Below are r2SCAN values of ionisation energy and band gap for 8 films that contain oxygen, all calculated with the unnamed code.

| crystal | crystal structure | film | ionisation energy (eV) | band gap (eV) |
|---|---|---|---|---|
| ZnCdO2(110) | P4/mmm | 6.8 Å | 4.71 | 0.323 |
| Si2SO3(100) | – | 8 Å, S at the surface | 4.64 | 1.066 |
| In2O3(11-20) | R-3c | 5.5 Å | 6.71 | 1.293 |
| ZnO(110) | P4_2/mnm | 5.9 Å | 6.54 | 1.929 |
| GaInO3(100) | C2/m | 19.1 Å | 6.90 | 2.424 |
| ZnGeO3(10-11) | R-3 | 4.1 Å | 6.76 | 2.837 |
| ZrO2(110) | P2_1/c | 10.9 Å | 6.11 | 4.242 |
| NbGaO4(100) | I-4m2 | 3.8 Å | 8.17 | 4.376 |

In most cases, the higher the ionisation energy, the larger the band gap. Exceptions exist. One is In2O3(11-20), whose ionisation energy of 6.71 eV is higher than the 6.11 eV of ZrO2(110), while its band gap of 1.293 eV is smaller than the 4.242 eV of ZrO2(110).